Calculated maximum zone-centre phonon frequency without LO shift, density and volume per atom of crystals that contain sulfur

Calculations with SevenNet 0.13.0 at the SevenNet-0+D3(BJ) level furnish the maximum zone-centre phonon frequency without LO shift, density and volume per atom of the 12 crystals that contain sulfur collected in the following table. Unlike the other columns, the mean atomic mass is fixed by the formula alone and was not calculated.

```
crystal      structure  mean atomic mass (u)  max. phonon at Γ, no LO shift (cm⁻¹)  density (g/cm³)  volume per atom (Å³)
Sb4Te2Se3S          Cm                 101.1                                218.17              6.0                 27.80
Cd5PbSe3S3          Cm                  91.9                                265.27              5.4                 28.13
In4TeSeS2          R3m                  91.2                                257.29              5.3                 28.58
Sn3Se4S2           P-1                  81.8                                256.47              5.6                 24.13
Ga4Te2SeS         P3m1                  80.6                                276.47              5.1                 26.19
InS              P-6m2                  73.4                                305.08              4.7                 26.03
InS               C2/m                  73.4                                286.92              5.3                 23.20
Ga6In2Se5S3       P3m1                  71.2                                301.15              4.8                 24.84
Zn2Cd2SeS3         R3m                  66.3                                304.76              4.8                 22.97
KLiTaNbS6           R3                  51.2                                477.54              3.9                 21.54
Al2CdS4         spinel                  42.1                                417.64              3.6                 19.31
LiNbS3             R3c                  39.2                                451.05              3.5                 18.85
```

On the whole, crystals with a higher density have a lower maximum zone-centre phonon frequency without LO shift, though the tendency is not without exceptions. Compare Cd5PbSe3S3 with In4TeSeS2: the density is higher for Cd5PbSe3S3 (5.4 g/cm³, against 5.3 g/cm³), whereas the maximum zone-centre phonon frequency without LO shift is higher (265.27 cm⁻¹, against 257.29 cm⁻¹). The maximum zone-centre phonon frequency without LO shift ranges from 218.17 cm⁻¹ for Sb4Te2Se3S to 477.54 cm⁻¹ for KLiTaNbS6. Those crystals that contain selenium, 7 in number, average 268.51 cm⁻¹ in maximum zone-centre phonon frequency without LO shift, whereas the rest average 387.65 cm⁻¹.